Below are the calculated formation energy and maximum atomic spin moment of 10 crystals that contain fluorine. All values come from PBEsol calculations in VASP 6.6.1.

| crystal | structure | formation energy (eV/atom) | max. spin moment of an atom (μB) |
|---|---|---|---|
| MnNF | Cmmm | -0.8501 | 3.256 |
| NiHgF3 | cubic perovskite | -1.2269 | 1.712 |
| SmCoBiF | P4/nmm | -1.4978 | 5.493 |
| VTeF2 | P4/mmm | -1.7735 | 1.379 |
| MnCuF4 | Cmmm | -1.9363 | 4.166 |
| HfVN2F2 | Pm | -2.0536 | 1.023 |
| VInTl2F6 | Fm-3m | -2.1372 | 1.831 |
| CrGaF5 | Immm | -2.3763 | 3.670 |
| Sr2MnAlO5F | Pmmm | -2.8178 | 2.602 |
| Rb2KCrF6 | Fm-3m | -2.8193 | 2.791 |

The formation energy ranges from -2.8193 eV/atom for Rb2KCrF6 to -0.8501 eV/atom for MnNF. No clear link between the maximum atomic spin moment and the formation energy is apparent in these data.